Calculated values of density and mean nearest-neighbour distance, crystals that contain silver

The following 8 crystals that contain silver were calculated with PBE in VASP. The table gives their density and mean nearest-neighbour distance. The column for mean atomic mass is derived from the formula of each crystal and involves no calculation. Some of these crystals exist only on paper. Calculations of this kind do not tell whether all of them can be made.

```
crystal             density (g/cm³)  mean nearest-neighbour distance (Å)  mean atomic mass (u)
Li3AgF4 (Im-3m)                3.93                                2.412                    26
Na2Ag2BrCl3 (Pmm2)             3.96                                2.808                    56
Sr2AgCBr (P4/mmm)              4.84                                2.639                    75
Ga4Ag4TeSeS6 (P1)              4.88                                2.409                    69
Ag2Hg3BrCl4 (R3m)              4.92                                2.686                   104
VInAg2O5 (P4mm)                6.14                                2.068                    51
AgI (CsCl type)                6.82                                3.336                   117
Ag2Te (P2_1/c)                 8.10                                2.880                   114
```

At 3.336 Å, the mean nearest-neighbour distance of AgI is the largest in the set. The mean nearest-neighbour distance of VInAg2O5, 2.068 Å, is the smallest. Ranked by mean nearest-neighbour distance, the crystals largely follow the same ranking in mean atomic mass, but the match is not exact.

The tendency does not hold for Na2Ag2BrCl3 and Sr2AgCBr. Although Na2Ag2BrCl3 has a larger mean nearest-neighbour distance (2.808 Å against 2.639 Å), its mean atomic mass is lower (56 u against 75 u). For Li3AgF4 and Ga4Ag4TeSeS6, the mean nearest-neighbour distance hardly differs (2.412 Å against 2.409 Å), whereas the mean atomic mass differs markedly (26 u against 69 u).